**Computed maximum shift of a host atom and outward shift of the neighbours across germanium vacancies**

For this exercise we computed the maximum shift of a host atom and outward shift of the neighbours of 13 germanium vacancies with PET-OMat-S, using UPET 0.3.1, and collected the results in the following table.

| crystal | crystal structure | defect | max. shift of a host atom (Å) | mean outward shift of neighbours (Å) |
|---|---|---|---|---|
| GeSn | P2_1/m | Ge vacancy (next to 1 Ge and 3 Sn), cell of 23 atoms | 0.47 | -0.441 |
| W2Mo2Si5Ge3 | Pm | Ge vacancy (next to 2 Ge, 1 Mo, 3 Si and 4 W), cell of 23 atoms | 0.19 | -0.036 |
| HfGe2 | Cmcm | Ge vacancy (6-fold site), cell of 29 atoms | 0.39 | -0.097 |
| Si4GeC3 | P-43m | Ge vacancy, cell of 31 atoms | 0.24 | -0.240 |
| Si3Ge3N8 | R3 | Ge vacancy, cell of 27 atoms | 0.16 | 0.035 |
| Ge2PBr | – | Ge vacancy (5-fold site), sheet, cell of 31 atoms | 0.23 | 0.003 |
| Si3GeC2 | P3m1 | Ge vacancy, cell of 23 atoms | 2.25 | -0.101 |
| W3Si4Ge2 | I4/mmm | Ge vacancy, cell of 35 atoms | 0.15 | -0.044 |
| SiGe5 | R3 | Ge vacancy (site 5 of 6), cell of 23 atoms | 0.52 | -0.259 |
| Si2Ge | P3m1 | Ge vacancy (site 3 of 4), cell of 47 atoms | 0.32 | -0.210 |
| Si7Ge4Sn | Cm | Ge vacancy (site 1 of 4), cell of 23 atoms | 0.76 | -0.233 |
| Ge11Sn5 | Pmm2 | Ge vacancy (site 4 of 7), cell of 31 atoms | 0.84 | -0.467 |
| SiGeSn2 | P3m1 | Ge vacancy (next to 3 Si and 1 Sn), cell of 31 atoms | 2.16 | -0.521 |

If you plot the outward shift of the neighbours against the maximum shift of a host atom, most points follow a falling trend, so a larger maximum shift of a host atom usually means a smaller outward shift of the neighbours. Not every pair follows the trend. Compare the Ge vacancy in Si3GeC2 and the Ge vacancy in GeSn: the maximum shift of a host atom is 2.25 Å for the Ge vacancy in Si3GeC2 and 0.47 Å for the Ge vacancy in GeSn, while the outward shift of the neighbours is -0.101 Å and -0.441 Å, so here the outward shift of the neighbours is larger for the crystal whose maximum shift of a host atom is larger.